### Calculated net spin moment per atom, surface energy and density of states near the Fermi level of films that contain boron

Below are the net spin moment per atom, surface energy and density of states near the Fermi level of 10 films that contain boron, all calculated in GPAW 26.7.0 at the PBE level.

| crystal | crystal structure | film | net moment per atom (μB) | surface energy (J/m²) | DOS within 0.2 eV of the Fermi level (states/eV per atom) |
|---|---|---|---|---|---|
| CoNiB(010) | Ima2 | 7.5 Å | 0.3 | 2.741 | 1.0 |
| FeCoB(110) | Fmmm | 5.4 Å | 1.1 | 2.592 | 0.9 |
| FeB(001) | Cmcm | 10.3 Å | 0.7 | 3.021 | 0.8 |
| FeCoB2(010) | Pmc2_1 | 7.9 Å | 0.5 | 2.943 | 0.7 |
| MnB(001) | Pnma | 6.2 Å | 0.8 | 3.246 | 0.7 |
| CrFeBP(100) | Pmn2_1 | 6.8 Å | 0.5 | 1.688 | 0.7 |
| Fe4B3(001) | C2/c | 11.2 Å | 1.0 | 3.307 | 0.6 |
| NbMnB2(010) | Amm2 | 6.4 Å | 0.4 | 3.138 | 0.6 |
| MnCrB8(100) | C2/m | 5.4 Å | 0.1 | 3.820 | 0.5 |
| Mn2WB4(010) | Immm | 6.2 Å | 0.6 | 3.148 | 0.4 |

The density of states near the Fermi level mostly falls as the surface energy rises: a higher surface energy tends to come with a lower density of states near the Fermi level. CoNiB(010) goes against this: its surface energy is higher than that of CrFeBP(100) (2.741 J/m² against 1.688 J/m²), yet its density of states near the Fermi level is higher (1.0 states/eV per atom against 0.7 states/eV per atom). The surface energy ranges from 1.688 J/m² for CrFeBP(100) to 3.820 J/m² for MnCrB8(100).